### Crystals of two elements: minimum direct gaps

This table holds calculated minimum direct gaps for 12 crystals of two elements. The method was PBE, and the program was VASP. The mean atomic mass is not a calculated result. It follows from the formula.

\begin{tabular}{lrrr}
\hline
crystal & structure & minimum direct gap (eV) & mean atomic mass (u) \\
\hline
CsBr & CsCl type & 4.261 & 106.4 \\
Na3Sb & P6\_3/mmc & 0.395 & 47.7 \\
Na2S & P6\_3/mmc & 1.695 & 26.0 \\
ZnS & NiAs type & 1.514 & 48.7 \\
Si9Ge5 & C2 & 0.945 & 44.0 \\
CdSe2 & Pa-3 & 0.730 & 90.1 \\
Ta2O5 & Cmmm & 2.796 & 63.1 \\
Si11Sn & Pmm2 & 0.322 & 35.6 \\
NaO & Immm & 2.093 & 19.5 \\
CdAs2 & Pna2\_1 & 0.805 & 87.4 \\
Si4Ge & Imma & 0.491 & 37.0 \\
Al2O3 & P6\_1 & 4.377 & 20.4 \\
\hline
\end{tabular}

Sorting by minimum direct gap does not sort the mean atomic mass in any clear way.